### Computed surface energy, mean nearest-neighbour distance and band gap for a set of films that contain selenium

Calculated values of surface energy, mean nearest-neighbour distance and band gap are given for 12 films that contain selenium. All calculations were carried out in VASP at the r2SCAN level.

| crystal | crystal structure | film | surface energy (J/m²) | mean nearest-neighbour distance (Å) | band gap (eV) |
|---|---|---|---|---|---|
| ZnSe(110) | zinc blende | 12.0 Å | 0.424 | 2.41 | 2.3 |
| MgCd2Te2Se(010) | Cm | 11.2 Å | 0.329 | 2.65 | 2.1 |
| Cs2Se(001) | Pnma | 21.4 Å | 0.192 | 3.55 | 2.1 |
| CdSe(10-10) | wurtzite | 7.5 Å | 0.315 | 2.59 | 1.7 |
| ZnCd2Te2Se(010) | Imm2 | 8.8 Å | 0.298 | 2.63 | 1.6 |
| Ge4SnTe4Se(11-20) | R3m | 6.3 Å | 0.371 | 2.65 | 0.8 |
| Cd5Se4S(100) | Immm | 5.9 Å | 0.747 | 2.75 | 0.0 |
| Rb2Pd3Se4(010) | Fddd | 11.3 Å | 0.778 | 2.67 | 0.0 |
| NiSe(10-10) | NiAs type | 12.6 Å | 0.534 | 2.45 | 0.0 |
| ZrSiSe(100) | P4/nmm | 9.0 Å | 1.693 | 2.65 | 0.0 |
| PdSe(11-20) | NiAs type | 7.6 Å | 0.550 | 2.54 | 0.0 |
| Cd2TeSe(100) | P4/nmm | 6.3 Å | 0.549 | 2.73 | 0.0 |

In general, the band gap is smaller where the surface energy is higher. Compare ZnSe(110) and ZnCd2Te2Se(010): the surface energy is higher for ZnSe(110) (0.424 J/m² against 0.298 J/m²), whereas the band gap of ZnSe(110) is larger (2.3 eV against 1.6 eV). This does not follow the tendency.